### Table of band gap, volume per atom and net spin moment per atom for crystals of space group C2/m

For 15 crystals of space group C2/m, we calculated the band gap, volume per atom and net spin moment per atom with r2SCAN+rVV10, using the unnamed code, and collect the results in the following table. No calculation is needed for the mean atomic mass, which follows from the formula.

| crystal | mean atomic mass (u) | band gap (eV) | volume per atom (Å³) | net moment per atom (μB) |
|---|---|---|---|---|
| MnRu5Sn6 | 106.05 | 0.00 | 19.5 | 0.5 |
| Sr4MnCuO6 | 47.08 | 0.00 | 14.4 | 0.3 |
| FeRu5Sn6 | 106.12 | 0.00 | 19.3 | 0.5 |
| TaCo5 | 79.27 | 0.00 | 11.6 | 1.1 |
| VSnSe4 | 80.92 | 0.00 | 23.4 | 0.2 |
| CoRu5Sn6 | 106.38 | 0.00 | 19.2 | 0.4 |
| MnPS3 | 36.42 | 0.74 | 20.6 | 1.0 |
| CrBr2 | 70.60 | 0.76 | 26.7 | 1.3 |
| Mn2As2O7 | 33.79 | 1.05 | 12.5 | 0.9 |
| Co2As2O7 | 34.52 | 1.43 | 11.8 | 0.5 |
| CoCl2 | 43.28 | 1.49 | 20.5 | 0.0 |
| MnAl2FeF10 | 25.34 | 1.50 | 11.8 | 0.6 |
| MnI2 | 102.91 | 2.30 | 33.4 | 0.0 |
| VCl2 | 40.61 | 2.33 | 21.1 | 0.0 |
| NiH2O2 | 18.54 | 2.51 | 7.5 | 0.0 |

MnI2 and VCl2 have nearly the same band gap (2.30 eV and 2.33 eV), but their mean atomic mass differs clearly: 102.91 u for MnI2 and 40.61 u for VCl2. In most cases, a larger band gap goes together with a lower mean atomic mass. The trend does not hold for MnI2 and MnPS3. Although MnI2 has the larger band gap of the two (2.30 eV against 0.74 eV), its mean atomic mass is higher than that of MnPS3 (102.91 u against 36.42 u). VCl2 and Mn2As2O7 are likewise an exception, since VCl2 has the larger band gap, 2.33 eV compared with 1.05 eV, but a mean atomic mass that is higher: 40.61 u compared with 33.79 u. For the 4 crystals that contain tin, the mean band gap comes to 0.00 eV. The other crystals give a mean of 1.28 eV.